Results for crystals that contain chlorine: minimum optical phonon frequency, formation energy, mean nearest-neighbour distance and maximum zone-centre phonon frequency without LO shift

SevenNet 0.13.0 calculations at the SevenNet-l3i5 level provide the minimum optical phonon frequency, formation energy, mean nearest-neighbour distance and maximum zone-centre phonon frequency without LO shift listed here for 15 crystals that contain chlorine.

\begin{tabular}{lrrrr}
\hline
crystal & min. optical phonon at Γ (cm⁻¹) & formation energy (eV/atom) & mean nearest-neighbour distance (Å) & max. phonon at Γ, no LO shift (cm⁻¹) \\
\hline
TiBrCl (P4/nmm) & -90.3 & -0.9003 & 2.80 & 227.8 \\
CuCl (wurtzite) & 31.8 & -0.4161 & 2.33 & 235.1 \\
LiCuCl2 (P4/mmm) & -30.6 & -1.0473 & 2.52 & 236.1 \\
Na4ZnTe2Cl2 (I4/mmm) & -44.6 & -1.0771 & 2.77 & 249.8 \\
Rb2ZnCoCl6 (P-3m1) & 25.8 & -1.3529 & 2.68 & 258.7 \\
KCuCl2 (P4/mmm) & -159.0 & -0.9127 & 2.89 & 262.2 \\
Y2I2NCl (P-4m2) & -210.7 & -1.1341 & 2.87 & 292.0 \\
NaBiCl2F2 (P4mm) & -30.9 & -1.9127 & 2.56 & 306.7 \\
Bi2SCl2O (P-4m2) & -88.6 & -0.7360 & 2.78 & 368.3 \\
RbS3Cl (R3m) & 26.5 & -0.3474 & 2.53 & 443.5 \\
Bi4PClO4 (C2/m) & 22.6 & -0.9299 & 2.40 & 466.5 \\
Cd2ClOF (Cmme) & -29.3 & -1.3637 & 2.31 & 527.5 \\
Y4PClO4 (C2/m) & 36.7 & -2.9455 & 2.38 & 546.3 \\
Ba4Co2P3Cl3 (C2/m) & 22.0 & -1.2773 & 2.62 & 637.3 \\
Na6Te2ClO8F (Fm-3m) & 54.4 & -1.5729 & 2.09 & 775.7 \\
\hline
\end{tabular}

The largest mean nearest-neighbour distance in the table belongs to KCuCl2 (2.89 Å), the smallest to Na6Te2ClO8F (2.09 Å). In most cases, the crystals whose minimum optical phonon frequency is higher have a smaller mean nearest-neighbour distance. Rb2ZnCoCl6 and LiCuCl2 go against this tendency. The minimum optical phonon frequency of Rb2ZnCoCl6 is higher (25.8 cm⁻¹ against -30.6 cm⁻¹), but its mean nearest-neighbour distance is larger (2.68 Å against 2.52 Å). As is usual for phonon tables, imaginary frequencies appear with a negative sign. A structure with such a frequency is not stable in this form.